Lattice parameter c and band gap for a set of crystals of space group P-62m that contain fluorine

Calculated lattice parameter c and band gap are tabulated for 9 crystals of space group P-62m that contain fluorine. Calculations were done with PBEsol in the unnamed code.

```
crystal  c (Å)  band gap (eV)
CaF2     3.482            7.0
SrF2     3.691            6.8
ThNa2F6  3.800            6.7
ThK2F6   3.799            6.6
ThRb2F6  3.816            6.4
ThCs2F6  3.846            6.4
BaF2     3.940            6.4
CsCrF4   3.867            0.7
CsVF4    3.893            0.0
```

Where the band gap is larger, the lattice parameter c is usually smaller. Against this trend, the lattice parameter c of BaF2 (3.940 Å) is larger than that of CsCrF4 (3.867 Å), even though the band gap of BaF2 (6.4 eV) is larger than that of CsCrF4 (0.7 eV). The mean band gap is 2.4 eV for the 3 crystals that contain caesium and 6.7 eV for all others.